The table below lists the mean nearest-neighbour distance and surface energy of 16 films with (010) faces, calculated with PET-OMat-S+D3(BJ) in UPET 0.3.1.

```
crystal,crystal structure,film,mean nearest-neighbour distance (Å),surface energy (J/m²)
Si2GeN4(010),P2_1/m,7.4 Å,1.709,2.8
Si3GeO8(010),Immm,9.1 Å,1.754,1.6
GaAlN2(010),Cm,4.8 Å,1.849,2.4
HfSiO4(010),Cmmm,9.8 Å,1.858,1.8
MgZnO2(010),Cm,6.5 Å,1.921,1.4
AlGaIn3As3N2(010),Cm,5.8 Å,2.157,0.8
Al2BAs3(010),Imm2,17.1 Å,2.222,1.2
Lu2In3N5(010),Immm,9.5 Å,2.304,1.2
FeAs2(010),Pnnm,11.7 Å,2.327,1.8
Al6SbAs3P2(010),Cm,12.1 Å,2.398,0.9
Ti2NiPtSi2(010),Pmc2_1,14.5 Å,2.407,3.0
Ga6As5P(010),Cm,6.0 Å,2.422,0.8
ZnCdSe2(010),Pmc2_1,7.2 Å,2.506,0.4
Al2InSbAs2(010),Imm2,6.4 Å,2.550,0.8
Mg4TeSe3(010),Cm,6.5 Å,2.553,0.6
ZnSb(010),Pbca,7.8 Å,2.619,0.5
```

The surface energy ranges from 0.4 J/m² for ZnCdSe2(010) to 3.0 J/m² for Ti2NiPtSi2(010). Where the surface energy is higher, the mean nearest-neighbour distance is usually smaller. The rule does not hold for every pair. Although Ti2NiPtSi2(010) has the higher surface energy (3.0 J/m², compared with 1.4 J/m² for MgZnO2(010)), its mean nearest-neighbour distance of 2.407 Å is larger than the 1.921 Å of MgZnO2(010). The tendency fails for FeAs2(010) and AlGaIn3As3N2(010) as well. Although FeAs2(010) is the one with the higher surface energy, at 1.8 J/m² versus 0.8 J/m², its mean nearest-neighbour distance of 2.327 Å is larger than the 2.157 Å of AlGaIn3As3N2(010). The 4 crystals that contain silicon have a mean surface energy of 2.3 J/m², compared with 1.1 J/m² for the rest.